### Films with (001) faces: electron affinity and band gap

None of the numbers in this table were measured. They are the electron affinity and band gap of 14 films with (001) faces, computed with r2SCAN in the unnamed plane-wave code.

```
crystal          crystal structure                     film  electron affinity (eV)  band gap (eV)
GeO2(001)                   rutile                   10.2 Å                     5.9          1.361
HfSe2(001)                  P2_1/c                   13.2 Å                     4.3          1.296
AgCl(001)                        –  11 Å, Ag at the surface                     4.1          1.674
Si(001)                    diamond          8.2 Å, H-capped                     3.6          1.707
ScN(001)                 rock salt                   20.3 Å                     3.4          0.311
SrMoO4(001)                 I4_1/a                    9.1 Å                     3.3          4.143
In2WO6(001)               P4_2/mnm                   14.5 Å                     3.1          1.884
Mg2ZnO3(001)                  Immm                    9.1 Å                     2.5          1.901
PbS(001)                 rock salt                    5.9 Å                     2.5          2.111
Rb3B3H8Cl4(001)                  –  10 Å, Cl at the surface                     2.3          1.677
ZrO2(001)                     Pnma                   19.4 Å                     2.1          4.337
BaO2(001)                   I4/mmm                    3.4 Å                     1.3          3.168
LiBr(001)                rock salt                    8.3 Å                     1.2          5.685
RbCl(001)                rock salt                    6.7 Å                     0.8          5.493
```

- The electron affinity ranges from 0.8 eV for RbCl(001) up to 5.9 eV for GeO2(001).
- Crystals with a larger electron affinity tend to have a smaller band gap.
- The tendency does not hold everywhere. Compared with Rb3B3H8Cl4(001), SrMoO4(001) has a larger electron affinity (3.3 eV against 2.3 eV) but a larger band gap (4.143 eV against 1.677 eV).
- Likewise, when GeO2(001) is compared with ScN(001), the electron affinity is larger for GeO2(001) (5.9 eV, against 3.4 eV for ScN(001)), but the band gap of GeO2(001) is larger than that of ScN(001), with 1.361 eV against 0.311 eV.